**Table of formation energy and net spin moment per atom outside the frozen 4f shells for crystals of space group Immm**

The following table gives calculated values for 18 crystals of space group Immm: the formation energy and net spin moment per atom outside the frozen 4f shells, obtained with PBE+U in VASP. The mean atomic mass is not a result of the calculations. It follows directly from the chemical formula.

```
crystal	formation energy (eV/atom)	net moment per atom, without frozen 4f (μB)	mean atomic mass (u)
NdMn5Cu2O12	-1.98	0.999	36.90
PrCo7O12	-1.58	0.100	37.27
EuDyRh2As4	-0.90	0.000	102.50
Gd2TmPd4Ge4	-0.85	1.307	109.06
GdErIr2Ge4	-0.77	0.000	124.93
EuTmIr2Ge4	-0.72	0.884	124.48
PrGdAl4Ir2	-0.70	0.932	98.82
Eu2TmGa9Pt2	-0.58	1.018	106.47
Eu2TmGa8Ir3	-0.50	1.000	114.81
Eu2TmZn4Ge4	-0.45	1.283	93.17
Gd2TmGa8Ag3	-0.43	0.000	97.49
Pr2GdGa12	-0.40	0.495	85.05
PrEu2Al7Ga4	-0.36	0.000	65.19
Gd2Ho4AlNi2	-0.31	0.000	124.29
SmEu2Al11	-0.29	0.000	53.65
Gd4Ho8Co5Bi	-0.26	1.588	136.23
GdTbOs2Sn4	-0.26	0.000	146.44
Eu2DyFe6Sn5	-0.17	0.108	99.65
```

Compare NdMn5Cu2O12 and Eu2TmGa9Pt2. With a net spin moment per atom outside the frozen 4f shells of 0.999 μB and 1.018 μB, they are almost alike in this respect, yet the formation energy is −1.98 eV/atom for NdMn5Cu2O12 and −0.58 eV/atom for Eu2TmGa9Pt2. In this table, the net spin moment per atom outside the frozen 4f shells and the formation energy show no clear relation to each other. A mean net spin moment per atom outside the frozen 4f shells of 0.915 μB is found for the 6 crystals that contain thulium, against 0.352 μB for the remaining ones.